Computed density of states near the Fermi level and defect formation energy for a set of point defects in crystals that contain iridium

This table contains 9 point defects in crystals that contain iridium. Their density of states near the Fermi level and defect formation energy were not taken from experiment but calculated with PBEsol in Quantum ESPRESSO 7.5.

```
crystal	crystal structure	defect	DOS within 0.4 eV of the Fermi level (states/eV per atom)	defect formation energy (eV)
LaIrSi3	I4mm	O interstitial, cell of 26 atoms	0.30	-2.800
IrRu	P4/mmm	Ir-on-Ru antisite, cell of 32 atoms	0.90	-0.099
Al4Co2NiIr	Pmm2	Co-on-Ni antisite, cell of 32 atoms	0.47	0.088
CuIr	WC type	Cu vacancy, cell of 35 atoms	1.12	1.609
ScIr2	cubic Laves	Ir vacancy, cell of 23 atoms	0.79	2.099
SrScIr4	F-43m	Sr vacancy, cell of 23 atoms	0.76	2.174
Ir3RuO8	Immm	O vacancy (site 1 of 3), cell of 23 atoms	0.49	3.707
TiIrO4	Cmmm	O vacancy (next to 1 Ir and 2 Ti), cell of 23 atoms	0.44	3.753
Ta2NbIr	Heusler	Ir vacancy, cell of 31 atoms	0.53	4.753
```

No clear relation between the density of states near the Fermi level and the defect formation energy is seen in this table. The highest defect formation energy in the table is found for the Ir vacancy in Ta2NbIr (4.753 eV), the lowest for the O interstitial in LaIrSi3 (-2.800 eV).

Only neutral defects are included, and their energies are taken relative to the pure elements with which atoms are exchanged.